## Crystals of space group Pnma and their band gaps

The table below holds 8 crystals of space group Pnma. Its columns give the band gaps. The values come from calculations with rev-vdW-DF2 in Quantum ESPRESSO 7.5. Note the difference in origin: the mean atomic mass is set by the formula, while the other values are calculated.

| crystal | mean atomic mass (u) | band gap (eV) |
|---|---|---|
| MoSe3 | 83.22 | 0.164 |
| HgSe | 139.78 | 0.582 |
| WTeSe | 130.14 | 0.886 |
| BiSI | 122.65 | 1.655 |
| CdGeO2 | 54.26 | 1.668 |
| GeSnO2 | 55.83 | 1.981 |
| PbHClO | 64.91 | 3.249 |
| BePbF4 | 48.70 | 5.204 |

A larger band gap usually means a lower mean atomic mass in this table. The link is a tendency, not an exact one. An exception appears with WTeSe and MoSe3. Of the two, WTeSe has the larger band gap: 0.886 eV versus 0.164 eV. Its mean atomic mass, however, is higher: 130.14 u versus 83.22 u. PbHClO and CdGeO2 give another counterexample. Here PbHClO has a larger band gap than CdGeO2, at 3.249 eV versus 1.668 eV. But the mean atomic mass of PbHClO is higher, at 64.91 u versus 54.26 u. BiSI and CdGeO2 have nearly the same band gap: 1.655 eV and 1.668 eV. Their mean atomic mass differs clearly: 122.65 u against 54.26 u. Among the crystals that contain selenium, 3 in all, the mean band gap is 0.544 eV. Among the remaining ones it is 2.751 eV.